# Computed shear modulus, bulk modulus, Debye temperature and density: crystals of space group Pm that contain oxygen

Each row of the table below is one of 6 crystals of space group Pm that contain oxygen. The columns give the shear modulus, bulk modulus, Debye temperature and density, which we calculated with MACE-MPA-0 in MACE.

| crystal | shear modulus (GPa) | bulk modulus (GPa) | elastic Debye temperature (K) | density (g/cm³) |
|---|---|---|---|---|
| MgZnCd2S3O | 16.78 | 48 | 243.69 | 4.026 |
| MgCu7O8 | 16.35 | 117 | 261.91 | 5.310 |
| La2LuYO6 | 32.03 | 86 | 289.19 | 7.025 |
| Zn2CdCoO4 | 30.85 | 115 | 329.86 | 5.676 |
| GdYH2O4 | 55.02 | 112 | 460.75 | 5.561 |
| AlGaIn2O6 | 74.65 | 167 | 516.62 | 6.044 |

Next we compared the density with the shear modulus. Crystals with a higher density mostly had a higher shear modulus as well, though not in every case. The trend breaks for MgCu7O8 and MgZnCd2S3O. Although the density of MgCu7O8 is higher (5.310 g/cm³, compared with 4.026 g/cm³ for MgZnCd2S3O), the shear modulus of MgCu7O8 is lower (16.35 GPa, compared with 16.78 GPa). Of all the crystals, La2LuYO6 had the highest density (7.025 g/cm³), while MgZnCd2S3O had the lowest (4.026 g/cm³).